**On the effective hole mass, effective electron mass and minimum direct gap of crystals that contain nitrogen**

For 9 crystals that contain nitrogen I calculated the effective hole mass, effective electron mass and minimum direct gap with r2SCAN, using VASP, and the following table sets out the results. I should add that the structures themselves were relaxed earlier with PBEsol, not with the method used for these values. Unlike the other values, the mean atomic mass follows from the chemical formula and not from the calculations.

```json
[
  {"crystal": "YGaInN3 (C2/m)", "hole mass (mₑ)": 0.7, "electron mass (mₑ)": 0.141, "minimum direct gap (eV)": 1.34, "mean atomic mass (u)": 53},
  {"crystal": "Sc2GaInN4 (R-3m)", "hole mass (mₑ)": 0.6, "electron mass (mₑ)": 0.621, "minimum direct gap (eV)": 2.72, "mean atomic mass (u)": 41},
  {"crystal": "YAlGa2N4 (P3m1)", "hole mass (mₑ)": 0.9, "electron mass (mₑ)": 0.240, "minimum direct gap (eV)": 2.51, "mean atomic mass (u)": 39},
  {"crystal": "Al3P2N (P3m1)", "hole mass (mₑ)": 0.4, "electron mass (mₑ)": 0.210, "minimum direct gap (eV)": 0.50, "mean atomic mass (u)": 26},
  {"crystal": "Al2GaIn2N5 (R3m)", "hole mass (mₑ)": 0.5, "electron mass (mₑ)": 0.161, "minimum direct gap (eV)": 1.14, "mean atomic mass (u)": 42},
  {"crystal": "Sc2Al3B3N8 (Pm)", "hole mass (mₑ)": 1.3, "electron mass (mₑ)": 1.370, "minimum direct gap (eV)": 2.57, "mean atomic mass (u)": 20},
  {"crystal": "ScAl5N6 (P3m1)", "hole mass (mₑ)": 1.5, "electron mass (mₑ)": 0.965, "minimum direct gap (eV)": 3.45, "mean atomic mass (u)": 22},
  {"crystal": "InBN2 (P3m1)", "hole mass (mₑ)": 0.4, "electron mass (mₑ)": 0.204, "minimum direct gap (eV)": 1.12, "mean atomic mass (u)": 38},
  {"crystal": "YAl2InN4 (Pmm2)", "hole mass (mₑ)": 0.4, "electron mass (mₑ)": 0.203, "minimum direct gap (eV)": 1.82, "mean atomic mass (u)": 39}
]
```

Broadly, I see effective hole mass and minimum direct gap rising and falling together here, in the sense that a larger effective hole mass tends to come with a larger minimum direct gap. Not every pair fits. For YAlGa2N4 and Sc2GaInN4 the effective hole mass is 0.9 mₑ and 0.6 mₑ, the minimum direct gap 2.51 eV and 2.72 eV, so YAlGa2N4 has the smaller minimum direct gap in spite of its larger effective hole mass. Of the crystals in the table, 3 contain scandium. Their mean effective hole mass is 1.1 mₑ, against 0.6 mₑ for the remaining ones. I should add that calculations of this kind cannot show whether every crystal here can be made. Some exist only on paper.